**Point defects in crystals that contain silicon: distance to the site's neighbours and change in volume per atom**

For 10 point defects in crystals that contain silicon, we calculated distance to the site's neighbours and change in volume per atom with PET-OMat-S in UPET 0.3.1. The results are in the table.

```
crystal,crystal structure,defect,mean distance to neighbours (Å),change in volume (%)
TiNbSi4,F222,25% Zr,2.9077,1.9
NiPd2PtSi4,P4mm,"12.5% Sb, −2.4% biaxial strain in the (001) plane",2.6690,3.5
BaSi2,Pnma,"Ag-doped, cell of 24 atoms",2.6619,0.0
WSi2,I4/mmm,"Rh-doped, cell of 48 atoms",2.6456,0.6
Fe3Si,Fm-3m,"As-doped, cell of 32 atoms",2.4330,1.0
Si2Ge,P3m1,"P-doped, cell of 24 atoms",2.3824,-0.7
Si,Cmcm,4.17% Be,2.2716,-1.2
SiGe3Sn2N8,Cm,"Sb-doped, cell of 28 atoms",2.1131,2.7
SiO2,P3_221,16.7% Sb,2.0049,6.8
Si3N4,I-43d,8.33% Ga,1.9232,2.4
```

Of all crystals here, TiNbSi4 with 25% Zr has the largest distance to the site's neighbours (2.9077 Å) and Si3N4 with 8.33% Ga the smallest distance to the site's neighbours (1.9232 Å). In this set, the distance to the site's neighbours does not follow the change in volume per atom in any clear way.